## Table of mean nearest-neighbour distance and density for crystals of space group Pmm2

Calculated values of mean nearest-neighbour distance and density for 15 crystals of space group Pmm2 follow. Method: PET-OMat-S, program: UPET 0.3.1. Mean atomic mass comes from the formula, not from the calculations. Some of these crystals exist only on paper, and calculations of this kind do not show which of them can be made.

| crystal | mean nearest-neighbour distance (Å) | mean atomic mass (u) | density (g/cm³) |
|---|---|---|---|
| K2InTlSe2O2 | 2.423 | 73 | 4.4 |
| MnFeCoNi | 2.445 | 57 | 8.9 |
| MnFeNi5Pt | 2.515 | 75 | 10.5 |
| Hf4TiTa3Si8 | 2.634 | 96 | 9.4 |
| CoCuAuPt | 2.636 | 129 | 15.0 |
| Nb4CN3 | 2.249 | 53 | 7.8 |
| Ti2SnPb3O9 | 2.027 | 65 | 7.4 |
| GaC2N | 1.689 | 27 | 5.2 |
| Co5Re3 | 2.526 | 107 | 14.1 |
| AlGa3In2Sb6 | 2.727 | 100 | 5.1 |
| Y2ScAlN4 | 2.102 | 38 | 4.4 |
| InAuPdPt | 2.851 | 153 | 14.8 |
| MgCdSnO3 | 2.041 | 51 | 4.6 |
| SiSnPbC | 2.211 | 92 | 6.1 |
| MnCoNi3Pt3 | 2.586 | 109 | 13.9 |

As a rule, the entries with higher mean atomic masses also show higher densities. AlGa3In2Sb6 and MnFeCoNi go against this: AlGa3In2Sb6 has the higher mean atomic mass (100 u against 57 u), yet its density is lower, 5.1 g/cm³ against 8.9 g/cm³. Although the atoms of AlGa3In2Sb6 are heavier on average than those of MnFeCoNi, AlGa3In2Sb6 is less dense. The volume per atom is 32.154 Å³ against 10.711 Å³, and since density is mean atomic mass divided by volume per atom, this explains the difference. Averaged over the 4 crystals that contain platinum, the density is 13.6 g/cm³. The remaining entries average 7.0 g/cm³.